Below you will find lattice parameter c, formation energy and mean nearest-neighbour distance of 10 crystals of space group P6mm that contain germanium. The numbers come from PET-OMat-S calculations run in UPET 0.3.1. The mean atomic mass in the table is not a calculated result. It follows directly from the formula. As usual with this kind of calculation, it is not clear that every crystal here can be made. Some exist only on paper.

| crystal | mean atomic mass (u) | c (Å) | formation energy (eV/atom) | mean nearest-neighbour distance (Å) |
|---|---|---|---|---|
| YHf3Mn3Ge6 | 94 | 8.414 | -0.2965 | 2.6140 |
| YNb3Mn3Ge6 | 74 | 8.464 | -0.3313 | 2.6063 |
| YTa3Mn3Ge6 | 95 | 8.426 | -0.2818 | 2.6045 |
| ZrCo6SiGe5 | 64 | 7.771 | -0.3613 | 2.4432 |
| HfCo6SiGe5 | 71 | 7.766 | -0.3339 | 2.4411 |
| TiCo6SiGe5 | 61 | 7.716 | -0.3149 | 2.4359 |
| NbCo6Si3Ge3 | 58 | 7.642 | -0.3607 | 2.3846 |
| TiCo6Si3Ge3 | 54 | 7.612 | -0.4103 | 2.3820 |
| ZrCo6Si5Ge | 51 | 7.566 | -0.5627 | 2.3789 |
| VCo6Si3Ge3 | 54 | 7.579 | -0.3230 | 2.3783 |

Sorting by mean nearest-neighbour distance mostly sorts by lattice parameter c as well: crystals with a larger mean nearest-neighbour distance generally show a larger lattice parameter c. The trend breaks for YHf3Mn3Ge6 and YNb3Mn3Ge6. With 2.6140 Å against 2.6063 Å, the mean nearest-neighbour distance of YHf3Mn3Ge6 is larger, while its lattice parameter c of 8.414 Å is smaller than the 8.464 Å of YNb3Mn3Ge6. Going down the group in the series TiCo6SiGe5 2.4359 Å, ZrCo6SiGe5 2.4432 Å, HfCo6SiGe5 2.4411 Å, the mean nearest-neighbour distance does not move in one direction all the way. The largest mean nearest-neighbour distance in the table belongs to YHf3Mn3Ge6, at 2.6140 Å, and the smallest to VCo6Si3Ge3, at 2.3783 Å.